We calculated the effective hole mass and band gap of 13 crystals that contain aluminium with PBE+D3 in CP2K 2026.2. The table gives the values. All structures used here had first been relaxed with PBE. The mean atomic mass was derived from the formula of each crystal rather than calculated.

| crystal | structure | hole mass (mₑ) | band gap (eV) | mean atomic mass (u) |
|---|---|---|---|---|
| AlGa2SbAs2 | Cm | 0.07 | 0.3 | 73 |
| AlInBAs2P | C222_1 | 0.18 | 0.5 | 56 |
| AlGa4In3P8 | Pm | 0.18 | 1.0 | 56 |
| AlGa4In3N8 | Pm | 0.22 | 0.6 | 48 |
| Al4SbAsP2 | Cm | 0.25 | 0.8 | 46 |
| Al4As3P | Pc | 0.25 | 1.5 | 45 |
| Al5As4P | R3m | 0.26 | 1.6 | 47 |
| Al4B3P7 | Cm | 0.35 | 0.9 | 26 |
| AlGa3In2N6 | P3m1 | 0.40 | 0.5 | 46 |
| AlInS3 | R-3 | 0.73 | 1.2 | 48 |
| AlGaIn2S6 | Cm | 1.05 | 1.1 | 52 |
| AlInO3 | R-3c | 1.83 | 2.0 | 38 |
| LuAl3O6 | R3 | 2.35 | 4.8 | 35 |

On the whole, the band gap was larger where the effective hole mass was larger, although the tendency was not strict. Against this tendency, AlGa3In2N6 had a larger effective hole mass than AlGa4In3P8 (0.40 mₑ against 0.18 mₑ) but a band gap that was smaller (0.5 eV against 1.0 eV). We compared the 6 crystals that contain phosphorus with the rest: their mean effective hole mass was 0.24 mₑ, compared with 0.95 mₑ for the others. Of the crystals in the table, LuAl3O6 had the largest effective hole mass, at 2.35 mₑ, and AlGa2SbAs2 the smallest effective hole mass, at 0.07 mₑ.